Each row is one of 10 films that contain selenium. The columns give the band gap, ionisation energy and surface energy. These are calculated values, obtained with PBEsol in GPAW 26.7.0.

| crystal | crystal structure | film | band gap (eV) | ionisation energy (eV) | surface energy (J/m²) |
|---|---|---|---|---|---|
| OsSbSe(010) | P2_1/c | 6.3 Å | 0.20 | 4.807 | 1.274 |
| InCuSe2(110) | I-42d | 10.2 Å | 0.54 | 5.018 | 0.409 |
| InCuSeS(010) | Cc | 11.9 Å | 0.54 | 5.061 | 0.439 |
| ScTlSe2(11-20) | R-3m | 5.9 Å | 0.55 | 4.437 | 0.678 |
| Sn2PbSe3(11-20) | P-3m1 | 8.5 Å | 0.68 | 4.503 | 0.337 |
| LaBiSe2O(100) | P4/nmm | 8.2 Å | 0.74 | 4.970 | 0.536 |
| SnSeS(110) | I4_1md | 5.3 Å | 0.78 | 5.495 | 0.338 |
| Cd2SeS(11-20) | R-3m | 3.9 Å | 0.94 | 5.293 | 0.447 |
| Zn3Te2Se(11-20) | P3m1 | 6.3 Å | 1.60 | 5.364 | 0.354 |
| ZnSe(10-10) | wurtzite | 6.9 Å | 1.85 | 5.685 | 0.364 |

In most cases, the ionisation energy is higher where the band gap is larger. This is a tendency, not a rule. Sn2PbSe3(11-20) is an exception. Its band gap is larger than that of InCuSe2(110) (0.68 eV against 0.54 eV). Yet its ionisation energy is lower: 4.503 eV against 5.018 eV. ZnSe(10-10) has the largest band gap in the table, 1.85 eV. OsSbSe(010) has the smallest band gap, 0.20 eV.